Calculated values of bulk modulus and electron–phonon coupling constant for 11 crystals with the fcc structure follow. Method: PBEsol. Program: ABINIT 10.8.3.

<table>
<tr><th>crystal</th><th>bulk modulus (GPa)</th><th>electron–phonon coupling λ</th></tr>
<tr><td>K</td><td>3.7</td><td>0.114</td></tr>
<tr><td>Ca</td><td>18.0</td><td>0.150</td></tr>
<tr><td>Al</td><td>82.8</td><td>0.399</td></tr>
<tr><td>Zr</td><td>95.8</td><td>1.193</td></tr>
<tr><td>Ti</td><td>114.2</td><td>1.202</td></tr>
<tr><td>Ag</td><td>118.2</td><td>0.122</td></tr>
<tr><td>Cu</td><td>169.8</td><td>0.116</td></tr>
<tr><td>Au</td><td>176.9</td><td>0.166</td></tr>
<tr><td>Pd</td><td>204.3</td><td>0.335</td></tr>
<tr><td>Pt</td><td>289.8</td><td>0.534</td></tr>
<tr><td>Rh</td><td>291.8</td><td>0.359</td></tr>
</table>

No clear link between bulk modulus and electron–phonon coupling constant appears here. The electron–phonon coupling constant is largest for Ti and smallest for K, at 1.202 and 0.114.